## Fermi velocity and maximum atomic spin moment across crystals that contain platinum

Using SIESTA 5.4.2 with PBEsol, we computed the Fermi velocity and maximum atomic spin moment of 12 crystals that contain platinum. The table summarizes the results. All crystal structures used here come from an earlier relaxation with PBE. Mean atomic mass is set by the formula alone and is not a calculated quantity. Some of these crystals exist only on paper, and calculations like these cannot tell which ones can be made.

```
crystal      structure  mean atomic mass (u)  mean Fermi velocity (×10⁵ m/s)  max. spin moment of an atom (μB)
FeNi2Pt           R-3m                  92.1                           3.275                              2.79
FeNiPt2           Pmmm                 126.2                           3.015                              3.11
FeNiPt            I4mm                 103.2                           2.984                              3.05
CoPt         CsCl type                 127.0                           2.354                              1.95
FeNi2Pt           C2/m                  92.1                           2.415                              2.81
CoPt            P4/mmm                 127.0                           3.666                              1.89
Fe2NiPt           Cmmm                  91.4                           4.294                              2.82
MnPtSb    half-Heusler                 123.9                           7.113                              4.09
CoCuAuPt          Pmm2                 128.6                           2.785                              1.92
Ni3Pt            Fm-3m                  92.8                           2.118                              0.59
FeCuAuPt          Pmm2                 127.9                           3.735                              3.15
CuAuPtRu          Pmm2                 139.2                           2.359                              0.46
```

On the whole, entries whose maximum atomic spin moment is larger also show a higher Fermi velocity. Compare FeNi2Pt (C2/m) and CoPt (P4/mmm): FeNi2Pt (C2/m) has the larger maximum atomic spin moment, 2.81 μB against 1.89 μB, yet its Fermi velocity of 2.415 ×10⁵ m/s is lower than the 3.666 ×10⁵ m/s found for CoPt (P4/mmm). The largest maximum atomic spin moment in the table belongs to MnPtSb (4.09 μB), the smallest to CuAuPtRu (0.46 μB). For the 6 crystals that contain iron, the mean maximum atomic spin moment is 2.96 μB, compared with 1.82 μB for all other entries.